**Screening of crystals that contain hydrogen: formation energy and volume per atom**

Listed below are the formation energy and volume per atom of 10 crystals that contain hydrogen, as obtained from calculations at the MACE-MPA-0 level with MACE. The column for mean atomic mass is derived from the chemical formulae rather than from the calculations.

```
crystal,structure,formation energy (eV/atom),mean atomic mass (u),volume per atom (Å³)
LaHO2,P2_1/m,-2.77,42.98,13.7
LiTaNbHO6,R3,-2.36,37.78,11.1
Cs2KScH6,Fm-3m,-0.36,35.59,20.4
ZrCoH3,Cmcm,-0.47,30.64,7.8
CsPH2O4,P2_1/m,-2.01,28.74,15.4
TiFeH2,Pmma,-0.31,26.43,7.7
LiSnH3,P4mm,0.18,25.73,17.9
LiP2HO6,R32,-1.58,16.59,7.0
Li2HClO,Pnma,-1.80,13.27,15.2
CaMgH4,P2_1/m,-0.42,11.40,10.8
```

Cs2KScH6 shows the largest volume per atom in the set, 20.4 Å³, while the smallest volume per atom, 7.0 Å³, is found for LiP2HO6. Taken across the table, mean atomic mass and volume per atom vary without any evident pattern between them.